Using Quantum ESPRESSO and PBE, the band gap and mean nearest-neighbour distance were calculated for 11 crystals that contain oxygen, as listed in the table below.

| crystal | band gap (eV) | mean nearest-neighbour distance (Å) |
|---|---|---|
| YHO2 (Pmn2_1) | 4.849 | 1.483 |
| W2SeO9 (P4/mmm) | 0.000 | 1.890 |
| AlGaO3 (cubic perovskite) | 0.000 | 1.992 |
| Rh2O3 (R-3c) | 0.553 | 2.053 |
| LaGa2BiO6 (R32) | 2.388 | 2.081 |
| Zr8O13 (R-3) | 0.786 | 2.106 |
| CaPt3O4 (Pm-3n) | 0.000 | 2.128 |
| HfGeO4 (P4/mmm) | 0.000 | 2.141 |
| Na3LiO2 (Ibam) | 0.807 | 2.168 |
| Ca4PdO6 (R-3c) | 1.766 | 2.179 |
| ZrHfO4 (P4/mmm) | 3.358 | 2.203 |

The mean nearest-neighbour distance and the band gap vary largely independently of each other across the table. ZrHfO4 has the largest mean nearest-neighbour distance in the table, at 2.203 Å, and YHO2 the smallest, at 1.483 Å.